The table below lists the shear modulus, density and transverse speed of sound of 16 crystals that contain scandium, calculated with PBEsol in the unnamed plane-wave code.

| crystal | structure | shear modulus (GPa) | density (g/cm³) | transverse speed of sound (km/s) |
|---|---|---|---|---|
| ScAuSn | half-Heusler | 49.8 | 9.051 | 2.3 |
| Sc4Au4GeSn3 | P-43m | 48.7 | 8.985 | 2.3 |
| ThSc | P4/mmm | 30.0 | 8.470 | 1.9 |
| ScAg | CsCl type | 32.3 | 6.562 | 2.2 |
| ThSc3As4 | Pm-3m | 54.2 | 6.239 | 2.9 |
| ThSc3 | Cu3Au type | 31.8 | 6.031 | 2.3 |
| ScGa2InO6 | P-3m1 | 80.9 | 5.834 | 3.7 |
| Y4ScAs5 | I4/m | 54.3 | 5.600 | 3.1 |
| Sc4GaInN6 | Pm | 117.5 | 5.579 | 4.6 |
| YScN2 | Pmmn | 138.7 | 5.272 | 5.1 |
| Sc4GaN5 | Immm | 143.8 | 4.896 | 5.4 |
| Y2Sc5AlN8 | P4/mmm | 144.9 | 4.798 | 5.5 |
| Sc2Ge | P6_3/mmc | 39.9 | 4.744 | 2.9 |
| ScN | rock salt | 167.2 | 4.396 | 6.2 |
| Sc2O3 | R-3 | 84.1 | 3.775 | 4.7 |
| LuSc2F9 | Cmmm | 39.3 | 3.493 | 3.4 |

As a rule, though not without exception, a crystal with a higher transverse speed of sound has a lower density. An exception: Sc4GaN5 has a higher transverse speed of sound than LuSc2F9 (5.4 km/s and 3.4 km/s), but the density of Sc4GaN5, 4.896 g/cm³, is higher than that of LuSc2F9, 3.493 g/cm³. Reading down the density column, the highest value is that of ScAuSn, 9.051 g/cm³, and the lowest value is that of LuSc2F9, 3.493 g/cm³.